**Densities of states near the Fermi level of crystals of two elements**

The densities of states near the Fermi level shown below were computed for 14 crystals of two elements using HISS in the unnamed code. All calculations start from crystal structures that were first relaxed with r2SCAN. Note that the mean atomic mass is determined by the composition, not by the calculations.

\begin{tabular}{lrrr}
\hline
crystal & structure & mean atomic mass (u) & DOS within 0.2 eV of the Fermi level (states/eV per atom) \\
\hline
Ta3Mo2 & I4/mmm & 147 & 0.792 \\
Ti3Al & Pmmn & 43 & 0.482 \\
Ti3Si & Pmmn & 43 & 0.462 \\
VAu & P4/nmm & 124 & 0.454 \\
V3W5 & Im-3m & 134 & 0.573 \\
V4Pd5 & I4/mmm & 82 & 0.807 \\
Ti3W5 & Im-3m & 133 & 0.952 \\
AlB2 & P6/mmm & 16 & 0.105 \\
Zn2Al7 & P-31m & 36 & 0.288 \\
FeSi & CsCl type & 42 & 0.064 \\
Al3Ag & Pmmm & 47 & 0.283 \\
PtRu2 & P-62m & 132 & 0.942 \\
GaCo & CsCl type & 64 & 0.249 \\
InPt3 & Cu3Au type & 175 & 0.574 \\
\hline
\end{tabular}

The highest density of states near the Fermi level in the table belongs to Ti3W5 (0.952 states/eV per atom), and the lowest to FeSi (0.064 states/eV per atom). In most cases, a crystal with a higher mean atomic mass than another also has a higher density of states near the Fermi level. Not every pair follows this pattern. Although V3W5 has a higher mean atomic mass than V4Pd5, 134 u versus 82 u, its density of states near the Fermi level of 0.573 states/eV per atom is lower than that of V4Pd5, which is 0.807 states/eV per atom. The comparison of InPt3 with Ti3W5 gives a further case of this kind. With a mean atomic mass of 175 u, InPt3 lies above Ti3W5 at 133 u, and still its density of states near the Fermi level (0.574 states/eV per atom) is lower than that of Ti3W5 (0.952 states/eV per atom).